Outward shift of the neighbours and density of states near the Fermi level of point defects in crystals that contain nickel

In this experiment 13 point defects in crystals that contain nickel were calculated with PBE in VASP, and their outward shift of the neighbours and density of states near the Fermi level are set out below.

| crystal | crystal structure | defect | mean outward shift of neighbours (Å) | DOS within 0.4 eV of the Fermi level (states/eV per atom) |
|---|---|---|---|---|
| InNi3Bi | P-6m2 | Bi vacancy, cell of 29 atoms | -1.09 | 0.88 |
| LiAl2Ni | Heusler | Li vacancy, cell of 31 atoms | -0.11 | 0.27 |
| Al3Ni2 | P-3m1 | Al vacancy (11-fold site), cell of 29 atoms | -0.04 | 0.37 |
| CoNiB2 | Amm2 | B vacancy (site 2 of 2), cell of 23 atoms | -0.03 | 0.52 |
| LuNi4Sn | F-43m | Sn vacancy, cell of 23 atoms | -0.03 | 0.94 |
| MnNi | CsCl type | Mn vacancy, cell of 31 atoms | -0.01 | 0.65 |
| In2Ni3S2 | R-3m | Ni-on-In antisite (6-fold site), cell of 28 atoms | -0.01 | 0.59 |
| FeCoNi | P3m1 | Ni-on-Fe antisite, +1.5% biaxial strain in the (0001) plane, cell of 27 atoms | -0.01 | 1.21 |
| SrNi2As2 | I4/mmm | Sr vacancy, cell of 24 atoms | 0.00 | 0.68 |
| NiAsSe | P2_13 | Ni-on-As antisite, cell of 24 atoms | 0.00 | 0.59 |
| Fe3Co2Ni | Cmmm | Fe-on-Co antisite, cell of 24 atoms | 0.00 | 0.92 |
| CoNi2Si6 | P-3m1 | Si-on-Co antisite, cell of 36 atoms | 0.12 | 0.30 |
| Ni3Sn2PCl | R3m | Sn vacancy (7-fold site), cell of 27 atoms | 0.13 | 0.56 |

The highest density of states near the Fermi level belongs to the Ni-on-Fe antisite in FeCoNi (1.21 states/eV per atom) and the lowest to the Li vacancy in LiAl2Ni (0.27 states/eV per atom). As far as this table goes, the outward shift of the neighbours does not follow the density of states near the Fermi level in any clear way.